The following table covers 8 point defects in crystals that contain silicon. It shows their calculated change in volume per atom, distance to the site's neighbours and maximum gap near the Fermi level, obtained with PBEsol in VASP.

| crystal | crystal structure | defect | change in volume (%) | mean distance to neighbours (Å) | max. gap near the Fermi level (eV) |
|---|---|---|---|---|---|
| Si | I4_1/amd | Sb-doped, −0.8% biaxial strain in the (001) plane, cell of 32 atoms | 1.09 | 2.565 | 0.279 |
| ZnSiN2 | P3m1 | 11.1% In, −0.75% biaxial strain in the (0001) plane | 1.09 | 2.139 | 0.858 |
| Si5SnN8 | Pm | 12.5% O | 1.09 | 1.692 | 0.979 |
| SiC | P3m1 | 20% N | -1.59 | 1.873 | 0.989 |
| Si7SnC8 | Cm | Sb-doped, cell of 32 atoms | 2.86 | 2.094 | 1.456 |
| Mg2SiSnN4 | I-4 | 6.25% S | 4.38 | 2.193 | 1.698 |
| Na2SiO3 | Cmc2_1 | 12.5% Zn | 0.30 | 2.381 | 2.830 |
| KAlSiO4 | P31c | Ge-doped, cell of 42 atoms | 1.05 | 1.744 | 4.339 |

The largest maximum gap near the Fermi level in this set belongs to Ge-doped KAlSiO4, and the smallest maximum gap near the Fermi level belongs to Sb-doped Si. Their values are 4.339 eV and 0.279 eV. We find no clear trend connecting distance to the site's neighbours and maximum gap near the Fermi level for these crystals.